## Results for single layers: electron affinity, ionisation energy and band gap

Here we collect 16 single layers and their electron affinity, ionisation energy and band gap. Every value was calculated with r2SCAN, using VASP. Before these calculations, all structures were relaxed with PBEsol.

```
crystal     electron affinity (eV)  ionisation energy (eV)  band gap (eV)
GeSnSe4                      5.524                    6.00            0.5
TiS3                         5.046                    5.59            0.5
Bi4Te3S3                     4.943                    5.65            0.7
NbSI2                        4.747                    5.48            0.7
ZrHf2PtS8                    5.384                    6.52            1.1
Bi2Te2Se                     4.430                    5.60            1.2
CoNiBr4                      5.127                    6.39            1.3
GeSnS4                       5.483                    6.76            1.3
GeS                          3.109                    4.71            1.6
GeIBr                        3.831                    6.08            2.2
CdGeBr2Cl4                   5.054                    7.69            2.6
BiSbBr6                      4.055                    6.94            2.9
TlI                          2.264                    5.29            3.0
BiSbCl6                      4.143                    7.33            3.2
CaMg2I6                      2.534                    6.74            4.2
CaMg2Br6                     2.412                    7.76            5.4
```

There is a rough trend that the electron affinity is smaller where the band gap is larger. CoNiBr4 and NbSI2 go the other way. Although the band gap of CoNiBr4 (1.3 eV) is larger than that of NbSI2 (0.7 eV), the electron affinity of CoNiBr4 (5.127 eV) is larger than that of NbSI2 (4.747 eV).